### How crystals of space group P3m1 that contain arsenic compare in mean nearest-neighbour distance and density

Each of the 7 crystals of space group P3m1 that contain arsenic in this table comes with its mean nearest-neighbour distance and density, as calculated with MACE-MPA-0 in MACE 0.3.16.

```
crystal	mean nearest-neighbour distance (Å)	density (g/cm³)
In2SbAs	2.726	5.385
AlIn3As4	2.599	4.969
GaInAs2	2.552	5.168
Ga2SbAs	2.542	5.195
Al2SbAs	2.528	3.945
LiCrAsCl	2.512	3.846
Al3In3AsP5	2.463	3.784
```

Here mean nearest-neighbour distance and density go hand in hand. Where the mean nearest-neighbour distance is larger, the density is usually higher too. Compare AlIn3As4 with Ga2SbAs. AlIn3As4 has a larger mean nearest-neighbour distance, 2.599 Å against 2.542 Å, and still its density, at 4.969 g/cm³, is lower than that of Ga2SbAs, at 5.195 g/cm³. Down the group, the density climbs steadily: Al2SbAs 3.945 g/cm³, Ga2SbAs 5.195 g/cm³, In2SbAs 5.385 g/cm³. No crystal in the table exceeds the density of In2SbAs, at 5.385 g/cm³, and none falls below that of Al3In3AsP5, at 3.784 g/cm³.